### Crystals of space group R-3m that contain tellurium compared by formation energy and lattice parameter a

Using SIESTA, the formation energy and lattice parameter a of 11 crystals of space group R-3m that contain tellurium were calculated with LDA. The results are set out in the table below. The column for mean atomic mass is included for comparison. It is fixed by the formula rather than obtained from the calculations.

```
crystal      formation energy (eV/atom)  a (Å)  mean atomic mass (u)
InPbTe                          −0.0335  4.471                149.87
BiSbTe3                         −0.1741  4.334                142.71
Bi2Te2Se                        −0.3040  4.303                150.43
ZnBi2Te4                        −0.1742  4.289                141.96
InTe                            −0.2930  4.284                121.21
Bi2TeSe2                        −0.3076  4.223                140.70
Pb4Bi2Te2S5                     −0.6105  4.189                127.87
Pb4Sb2Te2S5                     −0.5702  4.148                114.45
Pb4As2Te2S5                     −0.5143  4.048                107.24
Pb4P2Te2S5                      −0.4465  3.980                100.48
NiTe                            −0.0321  3.759                 93.15
```

Looking down the column for lattice parameter a, we find the largest value for InPbTe (4.471 Å) and the smallest for NiTe (3.759 Å). As a rule, though not always, the crystals whose mean atomic mass is higher are also those whose lattice parameter a is larger. The tendency has exceptions. One is Bi2Te2Se, which has a higher mean atomic mass than InPbTe (150.43 u against 149.87 u) but a lattice parameter a of 4.303 Å, smaller than the 4.471 Å of InPbTe. In the series Pb4P2Te2S5 3.980 Å, Pb4As2Te2S5 4.048 Å, Pb4Sb2Te2S5 4.148 Å, Pb4Bi2Te2S5 4.189 Å, only one element changes, moving down its group, and the lattice parameter a rises at each step.